### Band gaps of crystals of space group Pm-3m that contain selenium

This table holds the band gaps of 6 crystals of space group Pm-3m that contain selenium. The numbers come from HSE06 calculations run in PySCF. Before these calculations, the structures were relaxed with a different method, PBEsol. The mean atomic mass does not come from the calculations. You can get it from the formula alone.

| crystal | mean atomic mass (u) | band gap (eV) |
|---|---|---|
| Sr4Te3Se | 101.5 | 2.6 |
| Pb4SeS3 | 125.5 | 0.8 |
| Ca4Te3Se | 77.8 | 2.5 |
| Ca3SnSe | 63.6 | 0.3 |
| Ba4Te3Se | 126.4 | 2.1 |
| Pb4Se3S | 137.2 | 0.6 |

- The band gap spans from 0.3 eV for Ca3SnSe to 2.6 eV for Sr4Te3Se.
- We find no clear link between band gap and mean atomic mass in this data.
- Take the 3 crystals that contain tellurium. On average, their band gap is 2.4 eV. The other crystals average 0.6 eV.